## Substitution energy, change in volume per atom and distance to the site's neighbours across a set of cadmium-doped crystals that contain indium

The table lists substitution energy, change in volume per atom and distance to the site's neighbours for 6 cadmium-doped crystals that contain indium. All values were calculated with HSE06 in the unnamed plane-wave code.

| crystal | crystal structure | defect | substitution energy (eV) | change in volume (%) | mean distance to neighbours (Å) |
|---|---|---|---|---|---|
| MgIn7 | Fm-3m | Cd-doped, cell of 32 atoms | 0.31 | 0.473 | 3.3392 |
| BaIn9Ir2 | P6/mmm | Cd-doped, cell of 24 atoms | 0.08 | -0.274 | 3.1506 |
| InPd3 | I4/mmm | Cd-doped, cell of 32 atoms | 0.92 | -0.027 | 2.8432 |
| InCuTe2 | I-42d | Cd-doped, cell of 32 atoms | 0.70 | 2.906 | 2.8304 |
| In3Pd2 | P-3m1 | Cd-doped, cell of 30 atoms | 0.25 | 0.060 | 2.7959 |
| Ga3InP4 | Amm2 | Cd-doped, cell of 32 atoms | 1.43 | -0.193 | 2.4998 |

In this table, the change in volume per atom and the distance to the site's neighbours show no clear relation. The change in volume per atom ranges from -0.274 % for Cd-doped BaIn9Ir2 to 2.906 % for Cd-doped InCuTe2. The defects considered here are neutral. Atoms removed or added are exchanged with the pure elements.